## Calculated electron affinity and minimum direct gap of films that contain phosphorus

In this exercise we examine 9 films that contain phosphorus. The table reports their electron affinity and minimum direct gap, each calculated with rev-vdW-DF2 as implemented in CP2K. The geometries were not optimized anew: they had been relaxed beforehand with PBE.

```
crystal            crystal structure    film  electron affinity (eV)  minimum direct gap (eV)
Al2InP3(100)                  Cmc2_1  17.9 Å                   4.011                     2.07
AlIn2AsP2(010)                  Imm2  12.4 Å                   4.215                     1.12
AlBPN(11-20)                    P3m1   7.9 Å                   3.728                     1.76
Ga5AsP4(010)                      Cm   3.9 Å                   3.745                     2.00
GaP(10-10)                  wurtzite  13.5 Å                   3.973                     1.44
AlInAsP(11-20)                  P3m1   8.2 Å                   3.999                     1.47
Ga4InAs2P3(11-20)                R3m   4.0 Å                   3.726                     1.88
InBP2(11-20)                     R3m   7.4 Å                   4.551                     0.78
RuP4(001)                        P-1  11.7 Å                   4.946                     0.30
```

On the whole, crystals with a larger minimum direct gap have a smaller electron affinity. The tendency does not hold in every case. Compare Al2InP3(100) and AlBPN(11-20): the former has the larger minimum direct gap (2.07 eV against 1.76 eV), but its electron affinity is larger (4.011 eV against 3.728 eV).